### Calculated distance to the site's neighbours and change in volume per atom of point defects in crystals that contain oxygen

Calculations with SevenNet-l3i5 in SevenNet 0.13.0 supply the distance to the site's neighbours and change in volume per atom of 8 point defects in crystals that contain oxygen, and these values make up the table below.

| crystal | crystal structure | defect | mean distance to neighbours (Å) | change in volume (%) |
|---|---|---|---|---|
| GeNi2O4 | spinel | B-doped, cell of 28 atoms | 1.54 | -6.39 |
| FeCo2O4 | Imma | 25% Mn | 1.98 | -4.49 |
| ZrHf3O8 | P-4m2 | V-doped, cell of 24 atoms | 1.99 | -2.28 |
| La2O3 | Ia-3 | Y-doped, cell of 40 atoms | 2.35 | -1.12 |
| AlGaIn2O6 | P-6m2 | Cd-doped, cell of 30 atoms | 2.32 | 1.15 |
| Li2HfWO6 | R3 | Na-doped, cell of 40 atoms | 2.19 | 1.99 |
| ZnO | rock salt | Se-doped, cell of 54 atoms | 2.39 | 3.02 |
| Ta2O5 | Cmmm | 20% P | 2.39 | 15.69 |

In most cases, the crystals whose change in volume per atom is larger are also those whose distance to the site's neighbours is larger. The tendency does not hold in every case. Compare Na-doped Li2HfWO6 and Y-doped La2O3: the former has the larger change in volume per atom (1.99 % against -1.12 %), but its distance to the site's neighbours is smaller (2.19 Å against 2.35 Å).